Table of density of states near the Fermi level and work function for films with (100) faces

The table lists the density of states near the Fermi level and work function of 14 films with (100) faces, calculated with RPBE in VASP. Before these calculations, all structures had been relaxed with PBEsol.

| crystal | crystal structure | film | DOS within 0.2 eV of the Fermi level (states/eV per atom) | work function (eV) |
|---|---|---|---|---|
| AlCoAg(100) | I4mm | 4.3 Å | 1.5 | 3.88 |
| TiTa2W3(100) | – | 10 Å, Ti at the surface | 1.2 | 3.60 |
| NiPtMo(100) | Imm2 | 6.7 Å | 1.1 | 4.56 |
| TiAl3(100) | I4/mmm | 3.8 Å | 1.1 | 4.17 |
| Mn2RuGe(100) | Ama2 | 6.1 Å | 1.0 | 4.43 |
| MnP(100) | Pnma | 7.7 Å | 0.7 | 4.69 |
| TiGa3(100) | I4/mmm | 7.5 Å | 0.7 | 4.24 |
| TiIrO4(100) | Cmmm | 9.6 Å | 0.6 | 5.68 |
| ZrNiGe2(100) | Pmn2_1 | 5.9 Å | 0.6 | 4.00 |
| ZrCuSiAs(100) | P4/nmm | 7.3 Å | 0.5 | 4.40 |
| NiCu5(100) | C2/m | 18.4 Å | 0.5 | 4.64 |
| NiPdGe2(100) | Pmn2_1 | 7.0 Å | 0.5 | 4.37 |
| Li2Sn5(100) | P4/mbm | 15.3 Å | 0.4 | 3.60 |
| Pd2SiGe(100) | P2_1 | 9.9 Å | 0.3 | 4.37 |

Across this table, work function and density of states near the Fermi level are not clearly related.